**Computed elastic constant C13, elastic constant C12 and mean nearest-neighbour distance of crystals of space group I4/mmm that contain antimony**

Calculations with PET-OMAD-S in UPET supplied the elastic constant C13, elastic constant C12 and mean nearest-neighbour distance shown here for 8 crystals of space group I4/mmm that contain antimony.

```
crystal     C13 (GPa)  C12 (GPa)  mean nearest-neighbour distance (Å)
Zr4Sb4C          58.6       43.9                               2.6315
Bi4Sb            56.1       57.5                               3.3230
BaCaPd4Sb4       51.5       52.9                               2.8448
La2Sb            44.0       42.0                               3.2825
Mg2Sb            33.5       22.0                               2.9276
Ca4Sb2O          25.6       29.5                               2.6557
Ca2Sb            17.5       15.8                               3.1712
Ba2Sb            15.8       11.1                               3.5299
```

Values of elastic constant C13 range from 15.8 GPa for Ba2Sb up to 58.6 GPa for Zr4Sb4C. Across the table, elastic constant C13 mostly increases along with elastic constant C12, so a higher elastic constant C12 tends to mean a higher elastic constant C13. Bi4Sb and Zr4Sb4C run against this tendency: Bi4Sb has the higher elastic constant C12 of the two (57.5 GPa against 43.9 GPa), yet its elastic constant C13 is lower (56.1 GPa against 58.6 GPa).